### Shear modulus and bulk modulus in crystals that contain gallium, calculated values

MACE-MPA-0 calculations in MACE supply the shear modulus and bulk modulus for the 18 crystals that contain gallium of this table.

| crystal | structure | shear modulus (GPa) | bulk modulus (GPa) |
|---|---|---|---|
| Lu2AlGaO6 | C2/m | 83.2 | 177.03 |
| LuScGa2O6 | P-3m1 | 78.8 | 167.56 |
| Ga2CoNi | P4mm | 53.8 | 163.51 |
| ScAlGa4N6 | Cm | 85.0 | 155.68 |
| GaInCu2O4 | C2/m | 44.0 | 126.07 |
| Ti2AlGa | Cmmm | 71.5 | 123.52 |
| Ga2CO | R3m | 55.9 | 122.19 |
| Al5Ga3Au4 | P-42m | 31.2 | 90.79 |
| Ga4Co | Im-3m | 47.1 | 88.28 |
| Ga2InAsN2 | P3m1 | 37.7 | 88.05 |
| GaInP2 | P4/mmm | 42.1 | 85.02 |
| AlGa2As2P | Pm | 38.3 | 77.17 |
| GaIn3S6 | R3 | 21.2 | 76.65 |
| Ga8SbAsP6 | Cm | 39.3 | 73.68 |
| Li3GaMo2As2O14 | P-1 | 36.3 | 71.33 |
| AlGa7As5N3 | Cm | 32.2 | 70.24 |
| GaIn2As2P | Cm | 26.0 | 60.29 |
| Li4GaIn2Bi | R-3m | 12.0 | 27.62 |

The bulk modulus ranges from 27.62 GPa for Li4GaIn2Bi to 177.03 GPa for Lu2AlGaO6. Where the shear modulus is higher, the bulk modulus is usually higher as well. Ga8SbAsP6 runs against this: its shear modulus is higher than that of Al5Ga3Au4 (39.3 GPa against 31.2 GPa), yet its bulk modulus is lower (73.68 GPa against 90.79 GPa). Crystals that contain arsenic, 6 in number, average 73.46 GPa in bulk modulus. The remaining ones average 116.99 GPa.